Point defects in crystals that contain sulfur: maximum atomic spin moment and substitution energy

What we had here were 8 point defects in crystals that contain sulfur, and for each of them we calculated the maximum atomic spin moment and substitution energy with r2SCAN+D4, using the unnamed code.

| crystal | crystal structure | defect | max. spin moment of an atom (μB) | substitution energy (eV) |
|---|---|---|---|---|
| BaAl2Se2S2 | Cccm | As-doped, cell of 28 atoms | 0.39 | 3.086 |
| Ag3AsS4 | Pmn2_1 | Br-doped, cell of 32 atoms | 0.15 | -0.056 |
| In2SeS2 | I4_1md | P-doped, cell of 40 atoms | 0.45 | 2.360 |
| SiS2 | I-42d | In-doped, cell of 48 atoms | 0.08 | 1.894 |
| Ga3InSeS3 | P3m1 | As-doped, cell of 32 atoms | 0.17 | 1.778 |
| SbS2 | – | Bi-doped, sheet, cell of 30 atoms | 0.25 | 1.774 |
| Ga2S3 | Cc | Sb-doped, cell of 40 atoms | 0.31 | 2.561 |
| In2S3 | R-3c | Sb-doped, cell of 40 atoms | 0.32 | 2.946 |

Looking down the substitution energy column, As-doped BaAl2Se2S2 came out on top with 3.086 eV, while Br-doped Ag3AsS4 was at the other end with -0.056 eV. As a tendency rather than a strict rule, the crystals with the larger maximum atomic spin moments also had the higher substitution energies. P-doped In2SeS2 and Sb-doped In2S3 were among the cases that broke the trend. With 0.45 μB, P-doped In2SeS2 had a maximum atomic spin moment that was larger than the 0.32 μB of Sb-doped In2S3, and still its substitution energy of 2.360 eV was lower than the 2.946 eV of Sb-doped In2S3.